The table lists the density, minimum direct gap and volume per atom of 9 crystals that contain fluorine, calculated with LDA in SIESTA. The mean atomic mass is given by the composition and needs no calculation.

```
crystal           structure  mean atomic mass (u)  density (g/cm³)  minimum direct gap (eV)  volume per atom (Å³)
MgF2                 rutile                    21              3.3                     6.88                  10.6
BaClF          half-Heusler                    64              4.3                     6.07                  25.0
NaZnF3                 Pnma                    29              4.4                     4.16                  11.0
SrCdF4                 R-3m                    46              5.5                     4.54                  13.9
Sn2IF3                 Cmcm                    70              5.6                     2.34                  20.8
Ba3Y2O5F2            I4/mmm                    59              5.7                     3.64                  17.3
CsPbF3     cubic perovskite                    79              6.2                     2.39                  21.2
ZnAgF3                 Pnma                    46              6.5                     1.31                  11.8
CdF2               fluorite                    50              6.7                     3.40                  12.5
```

In general, the volume per atom is larger where the mean atomic mass is higher. Compared with BaClF, Sn2IF3 goes against the tendency. Its mean atomic mass is higher (70 u against 64 u), but its volume per atom is smaller (20.8 Å³ against 25.0 Å³). The values of volume per atom span from 25.0 Å³ for BaClF down to 10.6 Å³ for MgF2. The volumes given by LDA are usually slightly too small. It follows that the densities are slightly too high.